**Crystals that contain nickel and their calculated maximum atomic spin moments**

The table below lists the maximum atomic spin moments of 9 crystals that contain nickel, calculated at the HSEsol level with VASP. The crystal structures used in these calculations had previously been relaxed at the PBE level. Unlike the other columns, the mean atomic mass was obtained from the formula rather than from the calculations.

```
crystal,structure,max. spin moment of an atom (μB),mean atomic mass (u)
Ti2MnNiO6,R3,4.504,31
KNiF3,cubic perovskite,1.762,31
CdNiSi2O6,C2/c,1.751,32
CaNiSi2O6,C2/c,1.746,25
NiO,rock salt,1.732,37
NiH4Cl2O2,C2/m,1.696,18
Li3Ni2SbO6,C2/m,1.686,30
Li3Ni2SbO6,C2/c,1.675,30
VNiSi,half-Heusler,1.099,46
```

Comparing the maximum atomic spin moment with the mean atomic mass, we find no clear trend in this table. With maximum atomic spin moments of 1.696 μB and 1.675 μB, NiH4Cl2O2 and Li3Ni2SbO6 (C2/c) are nearly alike in this respect, whereas their mean atomic masses, 18 u and 30 u, are clearly not. The maximum atomic spin moment is largest for Ti2MnNiO6 (4.504 μB) and smallest for VNiSi (1.099 μB).